The table below lists the substitution energy and distance to the site's neighbours of 11 point defects in crystals that contain cadmium. All values were calculated with SevenNet-l3i5+D3(BJ) in SevenNet.

```
crystal,crystal structure,defect,substitution energy (eV),mean distance to neighbours (Å)
ZnCd3S4,P3m1,"Ga-doped, −2.4% biaxial strain in the (0001) plane, cell of 32 atoms",0.28,2.3297
Cd3Hg3Te4Se2,P3m1,"Ga-doped, cell of 36 atoms",0.32,2.5715
CdH2O2,P-3m1,"F-doped, −1.6% biaxial strain in the (0001) plane, cell of 30 atoms",-0.54,1.5608
ZnCdSeS,R3m,"Ga-doped, cell of 32 atoms",0.45,2.3749
MgCdSn2O6,R3,"Sb-doped, cell of 40 atoms",1.16,2.0360
CdPbI4,R-3m,"Al-doped, cell of 24 atoms",0.33,2.8286
CdCu2SiSe4,I-4,"In-doped, cell of 32 atoms",0.18,2.6291
CdHgS2,P-4m2,"Ga-doped, cell of 32 atoms",-0.24,2.3207
CdSnP2,I-42d,"Ga-doped, cell of 32 atoms",-0.51,2.4098
ZnCd2Te3,P3m1,"Mg-doped, cell of 24 atoms",-0.89,2.7941
Cd3SeS2,P3m1,"Ga-doped, cell of 36 atoms",-0.25,2.4472
```

Knowing the distance to the site's neighbours of a crystal in this table says little about its substitution energy. The defect energies are for neutral defects. They refer to atoms exchanged with the pure elements.